Computed effective electron mass and electronic permittivity of crystals of space group Fm-3m

We calculated effective electron mass and electronic permittivity for 11 crystals of space group Fm-3m. The method was PBEsol and the program was VASP 6.6.1. The results are collected in the table below.

\begin{tabular}{lrr}
\hline
crystal & electron mass (mₑ) & electronic relative permittivity \\
\hline
Sr6ZrO8 & 0.65 & 3.698 \\
Cs2PdCl6 & 0.87 & 3.510 \\
K2TeCl6 & 0.51 & 3.467 \\
RbLiTa2O6 & 0.39 & 5.553 \\
LaPb2PO6 & 0.31 & 6.862 \\
Sr2TiPbO6 & 0.38 & 5.581 \\
NaSbF6 & 0.91 & 1.744 \\
Mg2TaAlO6 & 0.31 & 4.463 \\
Ca2MgSO6 & 0.48 & 3.722 \\
LuTaGe2O6 & 0.28 & 8.402 \\
Cs2LaAgCl6 & 0.78 & 3.260 \\
\hline
\end{tabular}

The largest effective electron mass in this set belongs to NaSbF6, and the smallest effective electron mass belongs to LuTaGe2O6. Their values are 0.91 mₑ and 0.28 mₑ. Sorting the rows by electronic permittivity reveals a pattern. Crystals whose electronic permittivity is higher tend to have an effective electron mass that is smaller, though not in every case. The tendency does not hold everywhere. Take Sr2TiPbO6 and Mg2TaAlO6. The electronic permittivity of Sr2TiPbO6 is 5.581 and that of Mg2TaAlO6 is 4.463, so Sr2TiPbO6 has the higher electronic permittivity. Even so, the effective electron mass of Sr2TiPbO6 is larger than that of Mg2TaAlO6, 0.38 mₑ compared with 0.31 mₑ. Averaged over the 7 crystals that contain oxygen, the effective electron mass is 0.40 mₑ. Averaged over all other crystals, it is 0.77 mₑ.